Table of maximum shift of a host atom and defect formation energy across point defects in crystals that contain sulfur

This memo covers 15 point defects in crystals that contain sulfur. Their maximum shift of a host atom and defect formation energy come from PET-MAD-S 1.6+D3(BJ) calculations run in UPET and are given in the table that follows.

| crystal | crystal structure | defect | max. shift of a host atom (Å) | defect formation energy (eV) |
|---|---|---|---|---|
| W2SeS3 | P3m1 | Se vacancy, cell of 23 atoms | 0.028 | 3.0 |
| Sn3SeS5 | P3m1 | Se-on-Sn antisite (site 2 of 3), cell of 36 atoms | 0.014 | 2.7 |
| Mo4Te3SeS4 | Pm | Te vacancy (site 3 of 3), cell of 23 atoms | 0.112 | 2.0 |
| InSb3S6 | R3m | S-on-Sb antisite (site 2 of 3), cell of 30 atoms | 0.293 | 1.3 |
| W3MoSe7S | P3m1 | Se vacancy (site 7 of 7), cell of 35 atoms | 0.051 | 3.4 |
| Bi2Sb2Te5S | Cm | Sb interstitial, cell of 31 atoms | 0.295 | 1.6 |
| SnSeS | C2 | Sn interstitial, cell of 25 atoms | 0.215 | 0.3 |
| Sn2SeS3 | P3m1 | S-on-Sn antisite (site 2 of 4), cell of 36 atoms | 0.188 | 2.7 |
| MgSc2S4 | spinel | Sc-on-Mg antisite, cell of 28 atoms | 0.044 | -0.9 |
| W4MoSe5S5 | Cm | S-on-Se antisite (site 4 of 5), cell of 30 atoms | 0.054 | -0.6 |
| WMoSe2S2 | P-6m2 | F interstitial, cell of 25 atoms | 0.169 | 0.1 |
| WMoS4 | P-6m2 | W vacancy, cell of 23 atoms | 0.075 | 5.6 |
| Sb6Te4Se4S | Cm | Se vacancy (3-fold site), cell of 29 atoms | 0.630 | 1.7 |
| HfSnSe2S2 | P2/m | Sn interstitial, cell of 25 atoms | 0.386 | 0.6 |
| ZnCd2HgS4 | P3m1 | Zn vacancy, cell of 31 atoms | 0.229 | 4.1 |

The defect formation energy spans a range from -0.9 eV for the Sc-on-Mg antisite in MgSc2S4 up to 5.6 eV for the W vacancy in WMoS4. Comparing the maximum shift of a host atom column with the defect formation energy column, we find no clear pattern between the two.